# Crystals that contain titanium: calculated shear modulus, Fermi velocity, elastic constant C12 and elastic constant C11

For 7 crystals that contain titanium, the shear modulus, Fermi velocity, elastic constant C12 and elastic constant C11 were calculated with revPBE using SIESTA and are given below.

```
crystal,structure,shear modulus (GPa),mean Fermi velocity (×10⁵ m/s),C12 (GPa),C11 (GPa)
TiMoN2,P-3m1,207,3.553,169.8,511
ZrTiC2,P4/mmm,164,4.860,125.5,436
TiC,rock salt,176,5.718,116.4,490
TiNbC2,P4/mmm,205,6.146,169.3,536
TiTaC2,P4/mmm,215,6.863,178.8,563
TiWC2,P4/mmm,215,6.887,218.8,576
TiN,rock salt,181,6.890,122.6,549
```

In this set, TiMoN2 has the lowest Fermi velocity, 3.553 ×10⁵ m/s, and TiN the highest, 6.890 ×10⁵ m/s. Crystals with a higher Fermi velocity mostly have a higher elastic constant C11 as well. The tendency fails for ZrTiC2 and TiMoN2. Although ZrTiC2 has the higher Fermi velocity, 4.860 ×10⁵ m/s against 3.553 ×10⁵ m/s, its elastic constant C11 of 436 GPa is lower than the 511 GPa of TiMoN2.